For 9 arsenic vacancies, the outward shift of the neighbours and maximum shift of a host atom were calculated with r2SCAN in VASP. The values are collected in the following table.

| crystal | crystal structure | defect | mean outward shift of neighbours (Å) | max. shift of a host atom (Å) |
|---|---|---|---|---|
| Al2GaSbAs2 | P3m1 | As vacancy (next to 1 Al and 3 Ga), cell of 23 atoms | −0.343 | 1.0 |
| AlIn2As3 | P3m1 | As vacancy (next to 3 Al and 1 In), cell of 23 atoms | −0.122 | 0.9 |
| Ga3In3As5P | Pmm2 | As vacancy (site 1 of 3), cell of 23 atoms | −0.207 | 0.6 |
| Al7Sb2As2P3 | R3m | As vacancy (site 2 of 2), cell of 55 atoms | −0.317 | 0.5 |
| Ga5InSb4As2 | P3m1 | As vacancy (next to 1 Ga and 3 In), cell of 35 atoms | −0.436 | 0.5 |
| Al5GaAs6 | Cm | As vacancy (site 4 of 6), cell of 35 atoms | −0.140 | 0.4 |
| AlGaAsP | R3m | As vacancy, cell of 27 atoms | −0.245 | 0.3 |
| In2SbAs | P-4m2 | As vacancy, cell of 31 atoms | −0.265 | 0.3 |
| NaZnAs | P4/nmm | As vacancy, cell of 23 atoms | −0.163 | 0.2 |

The maximum shift of a host atom and the outward shift of the neighbours show no clear relation in this table. A mean outward shift of the neighbours of −0.340 Å is found for the 4 crystals that contain antimony, compared with −0.175 Å for the rest.